# Minimum direct gaps of crystals of three elements, calculated values

For 11 crystals of three elements, we calculated the minimum direct gaps with vdW-DF, using SIESTA. The results are given below. The calculations start from structures previously relaxed with r2SCAN. The column of mean atomic mass is determined by the formula, not by the calculations.

| crystal | structure | mean atomic mass (u) | minimum direct gap (eV) |
|---|---|---|---|
| Y3NbO7 | Pnma | 43 | 3.041 |
| NbInO4 | P2/c | 45 | 3.347 |
| Ag3AsSe3 | R3c | 91 | 1.282 |
| ScCu3Se3 | R-3 | 68 | 0.936 |
| Cs2TeI6 | Fm-3m | 128 | 1.630 |
| AlBN2 | Pmc2_1 | 16 | 5.023 |
| La3NbO7 | Pnma | 57 | 3.059 |
| Ca4Bi2O | I4/mmm | 85 | 1.242 |
| MgCd2Se3 | Cmc2_1 | 81 | 1.470 |
| YAsO4 | I4_1/a | 38 | 4.158 |
| Rb2TeI6 | Fm-3m | 118 | 1.589 |

The minimum direct gap mostly decreases as the mean atomic mass increases. The trend does not hold for Cs2TeI6 and ScCu3Se3. Although the mean atomic mass of Cs2TeI6 is higher (128 u compared with 68 u), its minimum direct gap is larger, at 1.630 eV against 0.936 eV. Values of the minimum direct gap lie between 0.936 eV, for ScCu3Se3, and 5.023 eV, for AlBN2.